### Summary of maximum zone-centre phonon frequency without LO shift, Poisson's ratio, longitudinal speed of sound and Young's modulus for crystals of space group P2

The following table summarises maximum zone-centre phonon frequency without LO shift, Poisson's ratio, longitudinal speed of sound and Young's modulus for 7 crystals of space group P2. The values were computed in MACE 0.3.16 at the MACE-MPA-0+D3(BJ) level.

| crystal | max. phonon at Γ, no LO shift (cm⁻¹) | Poisson's ratio | longitudinal speed of sound (km/s) | Young's modulus (GPa) |
|---|---|---|---|---|
| TaNbAl2O8 | 812 | 0.30 | 7.14 | 232 |
| LuScTa2O8 | 810 | 0.32 | 5.40 | 165 |
| Sc2TaNbO8 | 806 | 0.32 | 6.65 | 177 |
| Lu2TaNbO8 | 785 | 0.31 | 5.21 | 170 |
| Y2TaNbO8 | 776 | 0.31 | 6.05 | 170 |
| La2TaNbO8 | 755 | 0.32 | 5.63 | 152 |
| Al8As5P3 | 410 | 0.32 | 6.65 | 100 |

For TaNbAl2O8, a maximum zone-centre phonon frequency without LO shift of 812 cm⁻¹ is obtained, the highest in the table. The lowest, 410 cm⁻¹, is obtained for Al8As5P3. The maximum zone-centre phonon frequency without LO shift and the Young's modulus tend to rise together, with a higher maximum zone-centre phonon frequency without LO shift usually accompanied by a higher Young's modulus. The tendency does not hold for LuScTa2O8 compared with Lu2TaNbO8. With maximum zone-centre phonon frequency without LO shift values of 810 cm⁻¹ and 785 cm⁻¹, their Young's moduli are 165 GPa and 170 GPa, so the Young's modulus of LuScTa2O8 is lower.